### Table of substitution energy and change in volume per atom for arsenic-doped crystals

For 12 arsenic-doped crystals, the substitution energy and change in volume per atom were calculated with MACE-MPA-0 using MACE. The results are given in the table.

| crystal | crystal structure | defect | substitution energy (eV) | change in volume (%) |
|---|---|---|---|---|
| Ni3Sn | P6_3/mmc | As-doped, cell of 24 atoms | 0.37 | −1.58 |
| Pd | fcc | As-doped, cell of 27 atoms | −1.17 | −0.53 |
| SiGe3 | Cm | As-doped, cell of 36 atoms | 0.04 | −0.16 |
| SiGe | R-3m | As-doped, −1% biaxial strain in the (0001) plane, cell of 28 atoms | 0.01 | 0.03 |
| Si3Ge5 | P-43m | As-doped, cell of 32 atoms | 0.00 | 0.21 |
| ThSiS | I4/mmm | As-doped, cell of 30 atoms | −0.71 | 0.54 |
| Sc2S3 | Fddd | As-doped, cell of 40 atoms | 2.35 | 0.81 |
| CoSi | P2_13 | As-doped, cell of 32 atoms | 1.48 | 1.01 |
| Cd3SeS2 | P-3m1 | As-doped, cell of 24 atoms | 1.32 | 1.07 |
| Mg4TeSe3 | P-43m | As-doped, cell of 32 atoms | 1.85 | 1.46 |
| SiC | P6_3mc | As-doped, cell of 72 atoms | 3.10 | 2.23 |
| GaN | wurtzite | As-doped, cell of 36 atoms | 3.63 | 4.68 |

Among the listed crystals, the change in volume per atom is largest for As-doped GaN (4.68 %) and smallest for As-doped Ni3Sn (−1.58 %). With some exceptions, the crystals with a larger change in volume per atom are also those with a higher substitution energy. An exception is As-doped ThSiS: its change in volume per atom is larger than that of As-doped Ni3Sn (0.54 % against −1.58 %), yet its substitution energy is lower (−0.71 eV against 0.37 eV). As-doped Si3Ge5 and As-doped SiGe3 also depart from the trend. As-doped Si3Ge5 has the larger change in volume per atom (0.21 % against −0.16 %) but the lower substitution energy (0.00 eV against 0.04 eV). Defect energies are for the neutral charge state and for exchange of atoms with the elements in their pure form.